Table of crystals that contain mercury with elastic constant C13 and bulk modulus

Below are 16 crystals that contain mercury with their elastic constant C13 and bulk modulus. All values are calculated: PET-OMAD-S, run in UPET.

| crystal | C13 (GPa) | bulk modulus (GPa) |
|---|---|---|
| Be2HgTe2Se (I-4m2) | 45 | 56.88 |
| Hg5SeS4 (I-4m2) | 51 | 55.90 |
| Hg3Te2S (P3m1) | 31 | 43.79 |
| Zn2HgTe2Se (P3m1) | 31 | 48.81 |
| Cu2HgI4 (I-42m) | 14 | 18.22 |
| MgHgTe2 (I-42d) | 34 | 37.06 |
| Hg5Te2Se2S (R3m) | 32 | 45.28 |
| SrHg (CsCl type) | 18 | 31.39 |
| Hg2TeSe (P-4m2) | 40 | 45.09 |
| CdHgTeSe (R3m) | 31 | 45.00 |
| MgHg3Te2S2 (P3m1) | 35 | 46.80 |
| Mg2Hg2SeS3 (P3m1) | 38 | 53.92 |
| ZnHgSeS (R3m) | 42 | 59.35 |
| Cd5HgSeS5 (P3m1) | 43 | 58.05 |
| CdHgS2 (P6_3mc) | 43 | 59.55 |
| Hf2Hg (I4/mmm) | 113 | 102.75 |

Hf2Hg has the highest bulk modulus in the table, 102.75 GPa. Cu2HgI4 has the lowest, 18.22 GPa. The bulk modulus and the elastic constant C13 tend to rise together in this table. One exception: Zn2HgTe2Se has a higher bulk modulus than MgHgTe2, 48.81 GPa against 37.06 GPa, but its elastic constant C13 is lower, 31 GPa against 34 GPa.